### Table of mean nearest-neighbour distance and band gap for crystals that contain caesium

The table lists mean nearest-neighbour distance and band gap for 7 crystals that contain caesium, all calculated with r2SCAN in the unnamed code.

```
crystal                    mean nearest-neighbour distance (Å)  band gap (eV)
CsAgF3 (I4/mcm)                                          2.318          0.000
CsGeI3 (cubic perovskite)                                3.211          0.576
Cs2PdBr4 (P4/mmm)                                        2.819          1.696
Cs2PbO3 (Cmcm)                                           2.403          2.058
Cs2Te (P6_3/mmc)                                         3.843          2.250
Cs2Se (P6_3/mmc)                                         3.648          2.512
Cs4TlCl5 (I4)                                            3.288          4.672
```

The band gap ranged from 0.000 eV for CsAgF3 to 4.672 eV for Cs4TlCl5. A tendency showed between mean nearest-neighbour distance and band gap: the two mostly rose together. The comparison of CsGeI3 with Cs2PbO3 ran the other way. With 3.211 Å against 2.403 Å, CsGeI3 had the larger mean nearest-neighbour distance, yet its band gap of 0.576 eV was smaller than the 2.058 eV of Cs2PbO3.